**Crystals of two elements: minimum direct gaps**

For 8 crystals of two elements we have calculated the minimum direct gaps with LDA, using SIESTA, and the results are collected in the following table. All crystal structures were first relaxed with a different method, namely PBEsol, and then used in these calculations. The mean atomic mass needs no calculation of this kind, since the formula determines it.

| crystal | structure | mean atomic mass (u) | minimum direct gap (eV) |
|---|---|---|---|
| SiC4 | R-3m | 15.23 | 2.87 |
| SiO2 | fluorite | 20.03 | 1.68 |
| Al2O3 | C2/m | 20.39 | 4.87 |
| ZnTe | P6_3mc | 96.49 | 1.31 |
| BiS2 | C2/m | 91.03 | 1.13 |
| SiO2 | Pccn | 20.03 | 5.56 |
| In2O3 | C2/m | 55.53 | 0.77 |
| Ga2O3 | R-3c | 37.49 | 2.86 |

- Crystals with a higher mean atomic mass tend to have a smaller minimum direct gap, though the rule is not without exceptions.
- One departure from the rule is found in ZnTe, whose mean atomic mass of 96.49 u is higher than the 55.53 u of In2O3, while its minimum direct gap of 1.31 eV is larger than the 0.77 eV of In2O3.
- The mean atomic mass of SiO2 (fluorite) (20.03 u) is close to that of Al2O3 (20.39 u). Their minimum direct gap, however, differs clearly, 1.68 eV against 4.87 eV.
- The largest minimum direct gap in the table belongs to SiO2 (Pccn) (5.56 eV), the smallest to In2O3 (0.77 eV).